Below are 10 crystals of three elements with their longitudinal speed of sound and bulk modulus. Every value comes from a PET-OMat-S calculation in UPET 0.3.1.

```
crystal            longitudinal speed of sound (km/s)  bulk modulus (GPa)
Nb2MoSi6 (Immm)                                  7.79               174.5
Ag3AuCl4 (I4/mmm)                                2.64                36.5
Zn6TeSe5 (P3m1)                                  4.08                52.5
Mn2TeS (R3m)                                     2.88                26.5
Fe3Co2Pt (P4/mmm)                                5.17               188.7
La3Zn2Tl (P-3m1)                                 2.95                40.9
Pt3SiGe (Cmcm)                                   4.17               177.0
ZnCd2Te3 (I-4m2)                                 3.23                36.7
TiTaRe2 (P4mm)                                   4.94               241.7
PdPt3Si4 (Cc)                                    4.79               167.1
```

In general, the bulk modulus is higher where the longitudinal speed of sound is higher, though not in every case. Nb2MoSi6 and TiTaRe2 go against the tendency. With 7.79 km/s against 4.94 km/s, the longitudinal speed of sound of Nb2MoSi6 is higher, while its bulk modulus, 174.5 GPa, is lower than that of TiTaRe2, 241.7 GPa. The 3 crystals that contain silicon have a mean longitudinal speed of sound of 5.58 km/s, the others one of 3.70 km/s.